Crystals of space group I4/mmm: density and formation energy

Here we collect 9 crystals of space group I4/mmm and list their density and formation energy. All values were calculated with LDA, using SIESTA 5.4.2.

| crystal | density (g/cm³) | formation energy (eV/atom) |
|---|---|---|
| Hf2Ti3N5 | 9.425 | -2.425 |
| Zn4NiCu3 | 9.212 | -0.167 |
| SnPb4Se5 | 8.013 | -0.567 |
| SnPb2S3 | 7.029 | -0.657 |
| Ti2In | 6.610 | -0.187 |
| BaMnSb2 | 6.465 | -0.474 |
| MgSb2 | 6.145 | -0.051 |
| Sn3TeS2 | 5.841 | -0.480 |
| Ca3Cu2Cl2O4 | 4.287 | -2.400 |

In this table there is no clear relation between density and formation energy. The density runs from 4.287 g/cm³ for Ca3Cu2Cl2O4 up to 9.425 g/cm³ for Hf2Ti3N5.

Keep in mind that LDA tends to give slightly smaller volumes than measured, which makes the densities slightly too high.